### A table of density and product of resistivity and mean free path for elemental crystals

Below you will find 12 elemental crystals. Their density and product of resistivity and mean free path were calculated with PBE, and VASP 6.6.1 was the program used.

```
crystal  structure  density (g/cm³)  resistivity × mean free path (×10⁻¹⁶ Ω m²)
Rh             hcp            12.13                                       3.757
K              fcc             0.88                                      22.367
Sn             hcp             7.12                                       7.154
Zr             bcc             6.63                                       5.738
Na             hcp             1.04                                      14.096
Bi             hcp            10.97                                       7.750
Ba             fcc             3.55                                      26.024
La             hcp             6.12                                       9.213
Li            Cmcm             0.57                                       9.665
Co             hcp             9.04                                       6.167
Al          P6/mmm             2.61                                       4.933
Ca             fcc             1.58                                      12.009
```

Looking down the column, Ba has the largest product of resistivity and mean free path in the table (26.024 ×10⁻¹⁶ Ω m²), while Rh has the smallest (3.757 ×10⁻¹⁶ Ω m²). Next, compare density and product of resistivity and mean free path. In this table, a higher density usually goes along with a smaller product of resistivity and mean free path. Looking closely, Bi and Al do not fit the pattern. The density is 10.97 g/cm³ for Bi and 2.61 g/cm³ for Al, while the product of resistivity and mean free path is 7.750 ×10⁻¹⁶ Ω m² for Bi and 4.933 ×10⁻¹⁶ Ω m² for Al, so the product of resistivity and mean free path of Bi is larger.